**Mean nearest-neighbour distance and minimum optical phonon frequency of crystals that contain sodium**

Here are the calculated mean nearest-neighbour distance and minimum optical phonon frequency of 11 crystals that contain sodium. Method: LDA, run in VASP 6.6.1.

| crystal | mean nearest-neighbour distance (Å) | min. optical phonon at Γ (cm⁻¹) |
|---|---|---|
| NaPF4 (R-3m) | 2.050 | -319 |
| NaAsF4 (R-3m) | 2.127 | -178 |
| K3NaS2 (Fd-3m) | 3.038 | -117 |
| NaAs3 (R-3m) | 2.424 | -90 |
| NaSbF4 (R-3m) | 2.249 | -86 |
| NaBSe2 (P3m1) | 2.162 | -70 |
| NaTaSeS (P-6m2) | 2.588 | 39 |
| NaBiF4 (R-3m) | 2.308 | 87 |
| NaMg2Zn2 (I4/mmm) | 2.782 | 93 |
| NaTlF4 (R-3m) | 2.204 | 106 |
| NaCoO2 (R-3m) | 1.998 | 211 |

The highest minimum optical phonon frequency is found for NaCoO2 (211 cm⁻¹), the lowest minimum optical phonon frequency for NaPF4 (-319 cm⁻¹). Sorted by minimum optical phonon frequency, the crystals show no clear pattern in mean nearest-neighbour distance.

Read negative frequencies in the table as imaginary ones. If one occurs, the structure is not stable in this form.